We calculate the lattice parameter a and formation energy of 7 crystals of space group Pm that contain carbon with PBEsol, using CP2K 2026.2, and collect the results below.

```
crystal,a (Å),formation energy (eV/atom)
Ta2NbCN2,5.170,-1.07
Nb2WCN2,5.160,-0.81
Ta2NbPC2,5.509,-0.27
SiC2N4,6.686,0.13
Si5Ge3C4,4.909,0.53
Si5Ge2SnC4,5.063,0.56
Si5Sn3C4,5.884,0.59
```

These results do not tie the formation energy to the lattice parameter a in any consistent way. SiC2N4 tops the table in lattice parameter a with 6.686 Å. Si5Ge3C4 sits at the bottom with 4.909 Å.